Crystals of three elements: maximum zone-centre phonon frequency without LO shift, band gap and mean nearest-neighbour distance

Each row holds one of 11 crystals of three elements. The columns give the maximum zone-centre phonon frequency without LO shift, band gap and mean nearest-neighbour distance, calculated with PBEsol in VASP.

```
crystal               max. phonon at Γ, no LO shift (cm⁻¹)  band gap (eV)  mean nearest-neighbour distance (Å)
Zn3CdTe4 (Cm)                                          181            1.0                                 2.65
K3As5O9 (P31m)                                         836            2.9                                 1.91
Lu3MgO (Pm-3m)                                         382            0.0                                 2.52
NaLi5Bi2 (P3m1)                                        368            0.5                                 2.82
Zr3TiO8 (P-4m2)                                        673            2.3                                 2.03
InAgBi (Imm2)                                          102            0.0                                 3.08
SrMg2Al (P4/mmm)                                       223            0.0                                 3.14
Mg2AsI (R3m)                                           344            0.7                                 2.61
TiCoP (half-Heusler)                                   341            1.4                                 2.33
ZrPtSi2 (Pmc2_1)                                       364            0.0                                 2.55
Hf3C2N (C2/m)                                          697            0.0                                 2.27
```

The maximum zone-centre phonon frequency without LO shift mostly falls as the mean nearest-neighbour distance rises. Crystals with a larger mean nearest-neighbour distance usually show a lower maximum zone-centre phonon frequency without LO shift. NaLi5Bi2 and TiCoP form an exception. The mean nearest-neighbour distance of NaLi5Bi2 is 2.82 Å, against 2.33 Å for TiCoP. The maximum zone-centre phonon frequency without LO shift of NaLi5Bi2 is 368 cm⁻¹, which is higher than the 341 cm⁻¹ of TiCoP.

The largest value of the maximum zone-centre phonon frequency without LO shift is 836 cm⁻¹, for K3As5O9. The smallest is 102 cm⁻¹, for InAgBi. A mean maximum zone-centre phonon frequency without LO shift of 630 cm⁻¹ holds for the 3 crystals that contain oxygen. The remaining crystals give a mean of 328 cm⁻¹.